For this report, the volume per atom, shear modulus, elastic constant C33 and elastic constant C12 of 10 crystals of four elements were calculated with GFN1-xTB using tblite, and the results are collected in the following table. However, such calculations say nothing about whether all of these crystals can be made, and some exist only as theoretical structures.

\begin{tabular}{lrrrrr}
\hline
crystal & structure & volume per atom (Å³) & shear modulus (GPa) & C33 (GPa) & C12 (GPa) \\
\hline
Al2GaAsP2 & I-4m2 & 21.791 & 34.8 & 98.95 & 30 \\
Al3Ga2As4N & I-4m2 & 19.912 & 27.6 & 71.53 & 37 \\
NbWMo2S8 & P-6m2 & 17.160 & 21.7 & 90.60 & 40 \\
AlGa5As4P2 & R3 & 23.062 & 32.5 & 127.48 & 41 \\
Al3Ga2As2P3 & R3m & 22.064 & 34.4 & 127.10 & 43 \\
TaWMo2S8 & P3m1 & 17.341 & 26.3 & 88.94 & 44 \\
Al2Ga4As5P & P3m1 & 22.916 & 30.0 & 121.71 & 46 \\
Al3GaIn3P7 & R3m & 23.613 & 29.3 & 130.45 & 51 \\
AlGa7As6N2 & R3 & 18.829 & 33.4 & 103.81 & 51 \\
Al2GaIn4P7 & R3m & 24.293 & 28.5 & 124.24 & 52 \\
\hline
\end{tabular}

The volume per atom ranges from 17.160 Å³ for NbWMo2S8, which has the smallest volume per atom, up to 24.293 Å³ for Al2GaIn4P7, which has the largest volume per atom. Crystals with a higher elastic constant C33 tend to have a larger volume per atom as well, although this is a general tendency and not a strict rule. An example that breaks the trend is NbWMo2S8, whose elastic constant C33 of 90.60 GPa is higher than the 71.53 GPa of Al3Ga2As4N, but whose volume per atom of 17.160 Å³ is smaller than the 19.912 Å³ of Al3Ga2As4N. Likewise, when AlGa5As4P2 is compared with Al2GaIn4P7, the elastic constant C33 is higher for AlGa5As4P2 (127.48 GPa rather than 124.24 GPa), and yet its volume per atom is smaller (23.062 Å³ rather than 24.293 Å³).